### Computed elastic constant C11 and elastic constant C13 of crystals of four elements

For 9 crystals of four elements, the elastic constant C11 and elastic constant C13 given here were computed with MACE-MPA-0, using MACE 0.3.16.

| crystal | C11 (GPa) | C13 (GPa) |
|---|---|---|
| CdGeTeSe (R3m) | 36.27 | −1 |
| LiInTl2Cl6 (P-3m1) | 15.07 | 1 |
| ZrPbSeO2 (P4/mmm) | 244.15 | 35 |
| Sr2AlBiO6 (P4/mmm) | 249.82 | 69 |
| KLaZrO4 (P4/nmm) | 153.42 | 70 |
| LaScB4C4 (P4/m) | 506.22 | 73 |
| TiNi2SnO6 (R3) | 293.95 | 110 |
| AlIn6BN8 (P-42m) | 176.79 | 110 |
| Al7Ir3WMo (P312) | 266.05 | 113 |

- At 506.22 GPa, the elastic constant C11 of LaScB4C4 is the highest listed, whereas that of LiInTl2Cl6, at 15.07 GPa, is the lowest.
- On the whole, the elastic constant C13 follows the elastic constant C11. Where the elastic constant C11 is higher, the elastic constant C13 is usually higher too.
- Among the crystals that break the pattern are ZrPbSeO2 and KLaZrO4, where a higher elastic constant C11 for ZrPbSeO2 (244.15 GPa against 153.42 GPa) goes with a lower elastic constant C13 (35 GPa against 70 GPa).